This table lists the defect formation energy and gap between filled and empty levels of 13 point defects in crystals that contain oxygen, calculated with r2SCAN in GPAW.

<table>
<tr><th>crystal</th><th>crystal structure</th><th>defect</th><th>defect formation energy (eV)</th><th>gap between filled and empty levels (eV)</th></tr>
<tr><td>Ta2O5</td><td>Cmmm</td><td>Au interstitial, cell of 29 atoms</td><td>3.6</td><td>0.00</td></tr>
<tr><td>KTaO3</td><td>cubic perovskite</td><td>Ta vacancy, cell of 34 atoms</td><td>19.6</td><td>0.00</td></tr>
<tr><td>MgV2O6</td><td>C2/m</td><td>V vacancy, cell of 26 atoms</td><td>11.7</td><td>0.00</td></tr>
<tr><td>ScAlCu2O4</td><td>P-3m1</td><td>Sc vacancy, cell of 31 atoms</td><td>11.2</td><td>0.00</td></tr>
<tr><td>MgMnO3</td><td>R-3</td><td>Mg-on-Mn antisite, cell of 40 atoms</td><td>2.7</td><td>0.00</td></tr>
<tr><td>Zn2Ni3O8</td><td>P6_3mc</td><td>Zn vacancy (4-fold site), cell of 25 atoms</td><td>5.5</td><td>0.05</td></tr>
<tr><td>TiO2</td><td>rutile</td><td>Ti vacancy, cell of 23 atoms</td><td>15.9</td><td>0.57</td></tr>
<tr><td>LuYTa2O8</td><td>C2</td><td>Ta interstitial, cell of 25 atoms</td><td>5.1</td><td>0.59</td></tr>
<tr><td>HfO2</td><td>I4_1/amd</td><td>Hf vacancy, cell of 29 atoms</td><td>18.9</td><td>1.01</td></tr>
<tr><td>SiGe3O8</td><td>C2</td><td>Ge interstitial, cell of 25 atoms</td><td>2.1</td><td>2.90</td></tr>
<tr><td>Al3InO6</td><td>R3</td><td>O vacancy (4-fold site), cell of 39 atoms</td><td>5.1</td><td>3.23</td></tr>
<tr><td>SiGeO4</td><td>I-4</td><td>Ge vacancy, cell of 29 atoms</td><td>9.7</td><td>4.09</td></tr>
<tr><td>SiCO4</td><td>P2_1</td><td>O vacancy (site 2 of 4), cell of 23 atoms</td><td>4.6</td><td>6.26</td></tr>
</table>

At 19.6 eV, the defect formation energy of the Ta vacancy in KTaO3 is the highest defect formation energy here. The lowest defect formation energy is that of the Ge interstitial in SiGe3O8, at 2.1 eV. In this table, the defect formation energy and the gap between filled and empty levels don't seem to be related in any clear way.